# Films that contain niobium: mean nearest-neighbour distance and surface energy

For 12 films that contain niobium, we calculated the mean nearest-neighbour distance and surface energy. The calculations used MACE-MPA-0+D3(BJ) and were carried out in MACE 0.3.16.

```
crystal           crystal structure    film  mean nearest-neighbour distance (Å)  surface energy (J/m²)
NbBiO4(010)                    P2/c   5.7 Å                                1.975                   0.64
NbGaO4(100)                    C2/m   6.0 Å                                1.912                   0.67
TaNbO5(010)                  P2_1/m   9.6 Å                                1.901                   0.91
MgTaNbO6(100)                P4_2nm   4.8 Å                                1.897                   1.21
NbAlO4(010)                    Pnc2   4.6 Å                                1.775                   1.22
Li2NbSbO6(11-20)                R-3   7.7 Å                                1.922                   1.42
Li2TaNbO6(11-20)                R-3   7.8 Å                                1.914                   1.46
YNbO4(001)                     P2_1   5.3 Å                                2.043                   2.24
NbFeSb(110)            half-Heusler  16.8 Å                                2.502                   2.31
NbP(110)                     I4_1md   7.0 Å                                2.440                   2.67
TaNbP2(010)                      Pc  14.1 Å                                2.458                   2.83
NbN(110)                     I4_1md  13.4 Å                                2.183                   3.33
```

The mean nearest-neighbour distance is largest for NbFeSb(110) (2.502 Å) and smallest for NbAlO4(010) (1.775 Å). As a rule, the mean nearest-neighbour distance is larger where the surface energy is higher. Compare NbAlO4(010) with NbBiO4(010). The surface energy is 1.22 J/m² for NbAlO4(010) and 0.64 J/m² for NbBiO4(010). The mean nearest-neighbour distance is 1.775 Å for NbAlO4(010) and 1.975 Å for NbBiO4(010). So NbAlO4(010) has the higher surface energy but the smaller mean nearest-neighbour distance.